# Calculated longitudinal speed of sound, volume per atom and transverse speed of sound: crystals that contain oxygen

Here you find 8 crystals that contain oxygen. For each of them, the longitudinal speed of sound, volume per atom and transverse speed of sound were calculated with MACE-MPA-0 in MACE, and the table shows the results.

| crystal | longitudinal speed of sound (km/s) | volume per atom (Å³) | transverse speed of sound (km/s) |
|---|---|---|---|
| Sc2TaNbO8 (Cmmm) | 7.3 | 12.2 | 3.93 |
| Ba2SnO4 (Pbam) | 4.5 | 17.7 | 2.41 |
| SiGe2SnO8 (Pmmn) | 8.0 | 10.0 | 4.62 |
| HfTi2NbO8 (Imm2) | 6.7 | 11.7 | 3.56 |
| MgCu5O6 (Cm) | 5.4 | 11.7 | 1.80 |
| Na2LaLuO4 (I-4m2) | 5.1 | 14.8 | 2.77 |
| HfO2 (I4_1/amd) | 5.3 | 14.2 | 2.36 |
| WSnO5 (C2) | 5.3 | 12.4 | 2.99 |

On the whole, the longitudinal speed of sound rises with the transverse speed of sound: where the transverse speed of sound is higher, the longitudinal speed of sound is mostly higher too. Not every pair fits. Take Na2LaLuO4 (transverse speed of sound 2.77 km/s, longitudinal speed of sound 5.1 km/s) and MgCu5O6 (transverse speed of sound 1.80 km/s, longitudinal speed of sound 5.4 km/s): Na2LaLuO4 has the higher transverse speed of sound, yet its longitudinal speed of sound is lower. The transverse speed of sound ranges from 1.80 km/s for MgCu5O6 to 4.62 km/s for SiGe2SnO8.